Calculated work function and density of states near the Fermi level of films that contain germanium

Here we list 12 films that contain germanium together with their work function and density of states near the Fermi level. The values are results of LDA calculations that we run in CP2K. We relax the crystal structures with PBE before these calculations.

```
crystal          crystal structure    film  work function (eV)  DOS within 0.2 eV of the Fermi level (states/eV per atom)
CrGeTe2(10-10)               P-3m1  14.4 Å               4.545                                                       0.33
SiGe2Pb(010)                    Cm   6.3 Å               4.353                                                       0.33
TiSiGe(110)                   F222   6.4 Å               4.760                                                       0.48
Zr2Si3Ge(100)                   C2   6.7 Å               4.305                                                       0.56
MnNi2Ge(110)               Heusler   8.2 Å               4.455                                                       0.65
TiNiGe2(110)                Pmn2_1   9.8 Å               4.602                                                       0.66
TiMoSi2Ge2(110)               F222   6.3 Å               4.461                                                       0.66
TiCo6Ge6(10-11)             P6/mmm  11.4 Å               4.816                                                       0.76
Fe3Ge(111)              Cu3Au type   8.4 Å               4.549                                                       0.78
MnNiGe(11-20)             P6_3/mmc   8.2 Å               4.574                                                       0.80
Mn2FeGe(100)                  Ama2   4.2 Å               4.166                                                       0.97
Co3Ge2(11-20)                P-6m2   3.9 Å               4.689                                                       1.32
```

On average, the density of states near the Fermi level comes to 0.51 states/eV per atom for the 4 crystals that contain silicon and to 0.78 states/eV per atom for the rest. Across the table, density of states near the Fermi level and work function vary without a clear pattern between them.